Below are the surface energy, mean nearest-neighbour distance and work function for 11 films that contain yttrium. I obtained every value from r2SCAN calculations run in the unnamed code.

```
crystal           crystal structure    film  surface energy (J/m²)  mean nearest-neighbour distance (Å)  work function (eV)
Y5AuTe4(001)                   I4/m  12.1 Å                    0.6                                2.927                 3.2
YP(001)                   rock salt   8.4 Å                    0.8                                2.797                 3.9
YP5(001)                     P2_1/m   5.2 Å                    1.0                                2.244                 4.8
Y4InAgHg2(11-20)               R-3m   5.2 Å                    1.0                                3.038                 3.5
Y2BiO2(100)                  I4/mmm   7.8 Å                    1.1                                2.362                 3.3
YPt2Ge2(110)                 P4/nmm   4.2 Å                    1.1                                2.524                 4.1
Y2AlRe2Sb(010)                 Amm2   4.2 Å                    1.6                                2.675                 3.7
YNi2Ge2(100)                 I4/mmm   8.1 Å                    1.6                                2.427                 4.3
YSc2In2N5(100)                 C2/m   4.7 Å                    2.4                                2.122                 5.1
YZrN2(10-10)                   R-3m   9.5 Å                    2.6                                2.194                 3.7
YSc4N5(100)                    C2/m   4.7 Å                    3.4                                2.023                 3.7
```

As far as I can see, the mean nearest-neighbour distance tends to run against the surface energy: where the surface energy is higher, the mean nearest-neighbour distance is usually smaller. I note an exception in Y2AlRe2Sb(010) compared with YP5(001): its surface energy is higher (1.6 J/m² versus 1.0 J/m²), while its mean nearest-neighbour distance is larger (2.675 Å versus 2.244 Å). Among these results, Y5AuTe4(001) has the lowest surface energy (0.6 J/m²) and YSc4N5(100) the highest surface energy (3.4 J/m²). The 3 crystals that contain nitrogen have a mean surface energy of 2.8 J/m², while the others average 1.1 J/m².